Calculated distance to the site's neighbours and change in volume per atom of point defects in crystals that contain selenium

The table below lists the distance to the site's neighbours and change in volume per atom of 8 point defects in crystals that contain selenium, as calculated with rev-vdW-DF2 in Quantum ESPRESSO 7.5.

```
crystal	crystal structure	defect	mean distance to neighbours (Å)	change in volume (%)
PbSe	rock salt	12.5% I	3.2600	3.918
W3MoSe7S	P3m1	11.1% Bi	2.7831	3.602
InSe	R3m	Br-doped, cell of 28 atoms	2.8596	1.850
TaMoSeS3	P3m1	16.7% As	2.8030	0.478
WTeSe	Pnnm	Bi-doped, cell of 24 atoms	2.8855	0.254
WMoTe2Se2	P-6m2	12.5% Sb	2.7421	0.025
Mo2Te3Se	P3m1	P-doped, cell of 24 atoms	2.4264	-1.264
TaWSe4	P-6m2	6.25% As, +0.5% biaxial strain in the (0001) plane	2.5584	-1.990
```

For most pairs of crystals in the table, the one with the larger distance to the site's neighbours also has the larger change in volume per atom. An exception is Bi-doped WTeSe compared with W3MoSe7S with 11.1% Bi: its distance to the site's neighbours is larger, 2.8855 Å against 2.7831 Å, yet its change in volume per atom, 0.254 %, is smaller than the 3.602 % of W3MoSe7S with 11.1% Bi.